Calculations with PBEsol in Quantum ESPRESSO 7.5 supplied the band gap and effective hole mass shown below for 10 crystals of space group R-3m that contain oxygen.

| crystal | band gap (eV) | hole mass (mₑ) |
|---|---|---|
| Li2TaCo3O8 | 0.745 | 2.66 |
| AgAu3O2 | 0.766 | 0.31 |
| LiCu3O2 | 1.257 | 0.46 |
| KCu3O2 | 1.316 | 3.07 |
| NaCu3O2 | 1.336 | 0.74 |
| SrZn3O4 | 1.398 | 0.99 |
| Mg2GaIn3O8 | 1.970 | 1.31 |
| Ba2SrZr2Nb2O12 | 2.170 | 1.36 |
| ZrHfO4 | 3.450 | 0.71 |
| Zr2Hf3O10 | 3.533 | 0.71 |

Within this set, knowing the effective hole mass of a crystal says little about its band gap. For LiCu3O2 1.257 eV, NaCu3O2 1.336 eV, KCu3O2 1.316 eV, where one element moves down its group, the band gap shows no consistent trend.

Band gaps calculated with PBEsol are usually smaller than measured ones.